**Films that contain indium: calculated band gap and surface energy**

The following table reports the band gap and surface energy of 21 films that contain indium. All values were computed at the PBEsol level with Quantum ESPRESSO 7.5.

| crystal | crystal structure | film | band gap (eV) | surface energy (J/m²) |
|---|---|---|---|---|
| In2CuAu(10-10) | P-3m1 | 10.9 Å | 0.0 | 0.827 |
| Ga2InN3(10-10) | P-3m1 | 10.7 Å | 0.0 | 1.689 |
| Al2In3As5(100) | Imm2 | 6.3 Å | 0.4 | 0.672 |
| Al2GaIn3N6(010) | Cm | 14.9 Å | 0.7 | 1.557 |
| Al2In2BAs5(010) | Cm | 7.9 Å | 0.8 | 0.591 |
| AlIn3P4(11-20) | P3m1 | 8.1 Å | 1.7 | 0.635 |
| In2Pt(111) | antifluorite | 7.3 Å | 0.0 | 0.900 |
| Li3GaIn(11-20) | R3m | 4.5 Å | 0.0 | 0.703 |
| In5As4P(11-20) | R3m | 6.4 Å | 0.4 | 0.596 |
| InCuTe2(110) | I-42d | 6.5 Å | 0.2 | 0.352 |
| AlIn4P5(11-20) | R3m | 4.1 Å | 1.8 | 0.592 |
| In2AsN(11-20) | P3m1 | 3.9 Å | 1.4 | 0.309 |
| InAu2Sn(100) | Pmn2_1 | 6.1 Å | 0.0 | 0.782 |
| Ga4InSb5(11-20) | R3m | 6.6 Å | 0.0 | 0.530 |
| GaIn3Bi4(001) | I-42m | 9.8 Å | 0.0 | 0.269 |
| GaIn3AsN3(11-20) | P3m1 | 8.9 Å | 0.0 | 0.514 |
| Al2GaInSb4(11-20) | R3m | 6.6 Å | 0.0 | 0.572 |
| GaIn3P4(010) | Cm | 10.2 Å | 1.4 | 0.618 |
| In2AuSb2(001) | P2/c | 5.7 Å | 0.0 | 0.390 |
| GaIn2As2P(11-20) | P3m1 | 8.3 Å | 1.1 | 0.590 |
| In8CuAu(010) | C222 | 17.9 Å | 0.0 | 0.510 |

The surface energy is highest for Ga2InN3(10-10) (1.689 J/m²) and lowest for GaIn3Bi4(001) (0.269 J/m²). No clear relation between the surface energy and the band gap is apparent in these data. For Al2In2BAs5(010) and AlIn4P5(11-20), the surface energy is almost equal (0.591 J/m² and 0.592 J/m²), but the band gap is 0.8 eV and 1.8 eV, respectively. Separating the 4 crystals that contain nitrogen from the others gives mean values of the surface energy of 1.017 J/m² and 0.596 J/m², respectively.